Crystals of space group Cm: density and volume per atom

The density and volume per atom given here for 8 crystals of space group Cm are computed values. They come from PET-OMAD-S+D3(BJ) calculations carried out with UPET. The mean atomic mass is not a calculated result. It follows directly from the chemical formula.

```
crystal       density (g/cm³)  mean atomic mass (u)  volume per atom (Å³)
AlGaB2N4                4.443                    22                 8.146
Si5GeC6                 3.791                    24                10.407
Al2Ga4Sb3As3            5.120                    77                24.945
Bi2Sb2Te3S3             7.096                   114                26.688
WSeS                    9.213                    98                17.716
Ga3InO6                 6.194                    42                11.259
Cs2Pb2Br3Cl3            4.632                   103                36.790
Mg2Al3InO8              4.288                    27                10.300
```

- Of all crystals listed, Cs2Pb2Br3Cl3 has the largest volume per atom (36.790 Å³). AlGaB2N4 has the smallest volume per atom (8.146 Å³).
- Crystals with a larger volume per atom tend to have a higher mean atomic mass. The trend is not strict.
- An example against the trend is Si5GeC6. Its volume per atom of 10.407 Å³ exceeds the 10.300 Å³ of Mg2Al3InO8. Its mean atomic mass of 24 u is nonetheless lower than that of Mg2Al3InO8, which is 27 u.